### Band gaps across crystals that contain aluminium

The numbers in this table are calculated, not measured: band gaps for 11 crystals that contain aluminium, from LDA runs in SIESTA. The structures used here were relaxed with PBE first. The mean atomic mass doesn't depend on the calculations at all. It follows from the formula.

```
crystal     structure  mean atomic mass (u)  band gap (eV)
AlIr3           P-3m1                150.91           0.00
Al5Co3Rh2       P-6m2                 51.75           0.00
Al5GaAs5P          Cm                 50.85           0.00
AlGa3InAs5        R3m                 72.56           0.00
Mn2AlAu        P4/mmm                 83.46           0.00
Al2GaSb3           Cm                 81.49           0.41
Sr2NbAlO6      P4/mmm                 39.11           0.42
AlGaIn2P4         R3m                 56.28           0.69
AlInS3            R3c                 47.60           1.21
Al4C3            R-3m                 20.57           1.29
Al3InN4          P3m1                 31.47           1.47
```

Mean atomic mass and band gap tend to move in opposite directions here: where the mean atomic mass is higher, the band gap is mostly smaller. Not every pair follows it. For Al2GaSb3 the mean atomic mass is 81.49 u and for Al5Co3Rh2 it is 51.75 u, but the band gap of Al2GaSb3 (0.41 eV) is larger than that of Al5Co3Rh2 (0.00 eV). AlGaIn2P4 and Al5GaAs5P are another exception: AlGaIn2P4 has the higher mean atomic mass (56.28 u against 50.85 u), yet its band gap is larger than that of Al5GaAs5P (0.69 eV against 0.00 eV). Expect the LDA band gaps to be smaller than measured ones, as they usually are.